# Band gap and volume per atom in a set of crystals of space group Fm-3m

The 7 crystals of space group Fm-3m in the table below are compared by their band gap and volume per atom, which were computed with ABINIT 10.8.3 at the WC level.

```
crystal,band gap (eV),volume per atom (Å³)
Sr2ZrTiO6,2.47,12.9
Ba2ZrTiO6,2.37,13.5
Rb2PtCl6,1.86,28.2
Li3As,1.18,14.2
Li3Sb,0.74,17.3
Cs2PdBr6,0.63,33.1
Cs2PdI6,0.00,38.8
```

There is a tendency in the table for a larger band gap to go together with a smaller volume per atom, even if not every crystal fits it. Rb2PtCl6 does not follow this trend, however: its band gap is larger than that of Li3As (1.86 eV against 1.18 eV), yet its volume per atom, 28.2 Å³, is larger than the 14.2 Å³ of Li3As. It is known that WC tends to give band gaps that are smaller than those measured.